**Ionisation energy and band gap across a set of films with (100) faces**

For 9 films with (100) faces, we collect here the ionisation energy and band gap as calculated with PBEsol using SIESTA. The crystal structures had been relaxed beforehand with HSE06.

```
crystal           crystal structure    film  ionisation energy (eV)  band gap (eV)
Sr2MgSb2(100)                Cmc2_1   7.1 Å                   3.367          0.287
Zn3Hg2Se5(100)                 Imm2   4.1 Å                   5.769          2.143
InAg2BS4(100)                   I-4  11.1 Å                   4.957          1.332
MgSn2Pb2Se5(100)               Imm2   8.3 Å                   4.401          1.060
LaZnPO(100)                  P4/nmm  10.0 Å                   3.762          1.054
Ag2SiSe3(100)                Cmc2_1  12.0 Å                   5.324          1.240
CdAg2SiTe4(100)               I-42m   9.4 Å                   5.073          0.504
GaAg2BS4(100)                   I-4  11.0 Å                   5.525          1.164
BaY2NiO5(100)                  Immm   3.7 Å                   3.450          1.118
```

There is a general trend for the ionisation energy to be higher where the band gap is larger. Not every crystal follows this pattern. Compare BaY2NiO5(100) and CdAg2SiTe4(100), whose band gap values are 1.118 eV and 0.504 eV, respectively. Although the band gap of BaY2NiO5(100) is larger, its ionisation energy (3.450 eV) is lower than that of CdAg2SiTe4(100) (5.073 eV). We see a further exception when comparing InAg2BS4(100) with GaAg2BS4(100). The band gap is larger for InAg2BS4(100) than for GaAg2BS4(100) (1.332 eV and 1.164 eV), whereas the ionisation energy of InAg2BS4(100), 4.957 eV, is lower than the 5.525 eV of GaAg2BS4(100). At one end of the range sits Zn3Hg2Se5(100), with a band gap of 2.143 eV. At the other end is Sr2MgSb2(100), with 0.287 eV.